For 9 films with (11-20) faces, the mean nearest-neighbour distance and surface energy were calculated with PET-MAD-S 1.6 using UPET, and the values are given below.

| crystal | crystal structure | film | mean nearest-neighbour distance (Å) | surface energy (J/m²) |
|---|---|---|---|---|
| LiCdSn(11-20) | P6_3/mmc | 7.2 Å | 2.932 | 0.555 |
| Y2ClF(11-20) | R3m | 5.5 Å | 2.479 | 0.727 |
| BaZnGaPt(11-20) | R3m | 4.4 Å | 2.681 | 0.752 |
| InAg(11-20) | WC type | 4.8 Å | 2.793 | 0.660 |
| Al3SbAs2(11-20) | P3m1 | 6.3 Å | 2.472 | 0.748 |
| WMoN2(11-20) | P-6m2 | 8.5 Å | 2.109 | 2.046 |
| MgPbSeS(11-20) | R3m | 6.1 Å | 2.570 | 0.631 |
| TiTaAlC(11-20) | R3m | 9.2 Å | 2.261 | 2.815 |
| ScVC2(11-20) | R-3m | 9.2 Å | 2.011 | 2.626 |

Crystals with a higher surface energy tend to have a smaller mean nearest-neighbour distance. This tendency is not followed by BaZnGaPt(11-20) and Y2ClF(11-20). Although BaZnGaPt(11-20) has the higher surface energy (0.752 J/m², compared with 0.727 J/m² for Y2ClF(11-20)), its mean nearest-neighbour distance of 2.681 Å is larger than the 2.479 Å of Y2ClF(11-20). For LiCdSn(11-20) a mean nearest-neighbour distance of 2.932 Å was obtained, the largest in the set, and for ScVC2(11-20) one of 2.011 Å, the smallest.